Below are the band gap, ionisation energy and electron affinity of 7 films with (001) faces. The values come from r2SCAN+SOC calculations done in the unnamed plane-wave code, not from measurement. The geometries used here come from an earlier relaxation with PBE.

| crystal | crystal structure | film | band gap (eV) | ionisation energy (eV) | electron affinity (eV) |
|---|---|---|---|---|---|
| WPbO4(001) | I4_1/a | 12.3 Å | 3.43 | 7.666 | 4.2 |
| HfO2(001) | P2_1/c | 13.2 Å | 4.25 | 7.383 | 3.1 |
| TlBr(001) | rock salt | 10.2 Å | 2.62 | 5.728 | 3.1 |
| MgTe(001) | – | 12 Å, Te at the surface | 1.05 | 5.094 | 4.0 |
| Mg2TeSe(001) | – | 12 Å, Se at the surface | 1.42 | 4.849 | 3.4 |
| Sn(001) | diamond | 11.6 Å, H-capped | 0.45 | 4.809 | 4.4 |
| Mg2TeS(001) | – | 12 Å, S at the surface | 1.50 | 4.653 | 3.2 |

At the top of the range in band gap sits HfO2(001) with 4.25 eV, and at the bottom Sn(001) with 0.45 eV. In most cases, the crystal with the higher ionisation energy also has the larger band gap.

An example that does not fit is MgTe(001), whose ionisation energy (5.094 eV) is higher than that of Mg2TeS(001) (4.653 eV), although its band gap (1.05 eV) is smaller than that of Mg2TeS(001) (1.50 eV). The 3 crystals that contain tellurium have a mean band gap of 1.32 eV, the others one of 2.69 eV.